I ran PBE calculations in VASP 6.6.1 on 7 crystals of space group Cmc2_1, and the table below collects their volume per atom, density and maximum atomic spin moment.

```
crystal,volume per atom (Å³),density (g/cm³),max. spin moment of an atom (μB)
Co3Ir,12.0,12.812,1.74
BaNiF4,15.2,4.959,1.70
Co3Ru,11.5,9.992,1.40
TaVO4,12.2,6.731,1.89
CoO,11.4,5.474,2.19
CaFeSO,16.9,3.535,3.01
BaCuF4,15.2,5.033,0.72
```

- CaFeSO has the largest volume per atom here (16.9 Å³), while CoO has the smallest (11.4 Å³).
- Where the volume per atom is larger, the density is usually lower.
- Co3Ir and CoO do not fit the tendency. With 12.0 Å³ against 11.4 Å³, Co3Ir has the larger volume per atom, while its density of 12.812 g/cm³ is higher than the 5.474 g/cm³ of CoO.
- Although Co3Ir has the larger volume per atom, it is denser than CoO because its atoms are heavier on average: 92.3 u against 37.5 u. Density is mean atomic mass over volume per atom, so this accounts for the difference.

PBE tends to overestimate volumes slightly. The densities here are correspondingly slightly too low.